Table of mean nearest-neighbour distance and density for crystals of space group P-6m2

The table lists the mean nearest-neighbour distance and density of 6 crystals of space group P-6m2, calculated with HSE06 in VASP 6.6.1. The mean atomic mass in the table is fixed by the formula of each crystal, so no calculation is needed for it.

| crystal | mean nearest-neighbour distance (Å) | mean atomic mass (u) | density (g/cm³) |
|---|---|---|---|
| Mg5HgO6 | 2.06 | 34.84 | 4.677 |
| Mg5CdO6 | 2.06 | 27.49 | 3.817 |
| TaNbC2 | 2.22 | 74.47 | 11.266 |
| Mg5ZnO6 | 2.01 | 23.57 | 3.540 |
| AlGaAg2O4 | 2.00 | 47.06 | 6.760 |
| CsZnAs | 2.92 | 91.07 | 4.882 |

As a tendency, a higher mean atomic mass goes with a higher density. A few crystals may depart from it. Compare CsZnAs with TaNbC2: the mean atomic mass is higher for CsZnAs (91.07 u) than for TaNbC2 (74.47 u), while the density of CsZnAs (4.882 g/cm³) is lower than that of TaNbC2 (11.266 g/cm³). This is an exception to the tendency. The atoms of CsZnAs weigh more on average than those of TaNbC2, yet CsZnAs is less dense. The reason is the volume per atom, which is 30.974 Å³ for CsZnAs and 10.976 Å³ for TaNbC2.